The table covers 8 crystals that contain lead. Its columns give the band gap, volume per atom and density, computed with AM05 in Quantum ESPRESSO. The mean atomic mass is not a calculated result. It follows directly from the formula.

```
crystal    structure  band gap (eV)  mean atomic mass (u)  volume per atom (Å³)  density (g/cm³)
HgPbSeS       P4/mmm           0.00                129.71                 24.47              8.8
ZnPbSeS       P4/mmm           0.00                 95.90                 22.47              7.1
Li2InPb      Heusler           0.00                 83.97                 20.13              6.9
Cu2PbS2       I4/mmm           0.00                 79.68                 17.20              7.7
V3Pb           Pm-3n           0.00                 90.01                 15.16              9.9
Sr2ZrPbO6     P4/mmm           1.81                 56.97                 14.63              6.5
Al2Ni7Pb2      P-6m2           0.00                 79.93                 13.54              9.8
PbO2            Pa-3           0.00                 79.73                 13.00             10.2
```

The largest volume per atom belongs to HgPbSeS, with 24.47 Å³. The smallest volume per atom belongs to PbO2, with 13.00 Å³. Here volume per atom and mean atomic mass mostly rise together. A larger volume per atom usually comes with a higher mean atomic mass. Cu2PbS2 is an exception. Its volume per atom is larger than that of Al2Ni7Pb2 (17.20 Å³ against 13.54 Å³). Yet its mean atomic mass is lower: 79.68 u against 79.93 u. Split the table in two. The 3 crystals that contain sulfur have a mean volume per atom of 21.38 Å³. The others have a mean of 15.29 Å³.